For 9 crystals that contain magnesium, the density and mean nearest-neighbour distance were calculated with SevenNet-0, using SevenNet, and are collected in the following table. The mean atomic mass in the table was not calculated but follows from the formula of each crystal.

| crystal | density (g/cm³) | mean atomic mass (u) | mean nearest-neighbour distance (Å) |
|---|---|---|---|
| Li2MgCdAg4 (R-3m) | 6.76 | 73 | 2.83 |
| MgAg (P3m1) | 5.64 | 66 | 2.91 |
| MgZn5O6 (C222) | 4.99 | 37 | 2.00 |
| MgCdSe2 (P3m1) | 4.30 | 74 | 2.63 |
| YMgScO4 (Aem2) | 4.27 | 32 | 2.02 |
| Mg5ZnO6 (P-3m1) | 4.02 | 24 | 2.13 |
| Mg6Sb3As (R-3m) | 3.51 | 59 | 2.73 |
| Mg7Zn (P-6m2) | 2.25 | 29 | 3.10 |
| Li2Mg (cubic Laves) | 1.07 | 13 | 2.91 |

Where the mean atomic mass is higher, the density is mostly higher too. An exception is seen with MgCdSe2 and MgAg: MgCdSe2 has the higher mean atomic mass (74 u against 66 u), yet its density (4.30 g/cm³) is lower than that of MgAg (5.64 g/cm³). For MgCdSe2 a volume per atom of 28.5 Å³ is found, compared with 19.4 Å³ for MgAg. Density being the mean atomic mass over the volume per atom, this larger volume accounts for MgCdSe2 being less dense than MgAg despite its heavier atoms.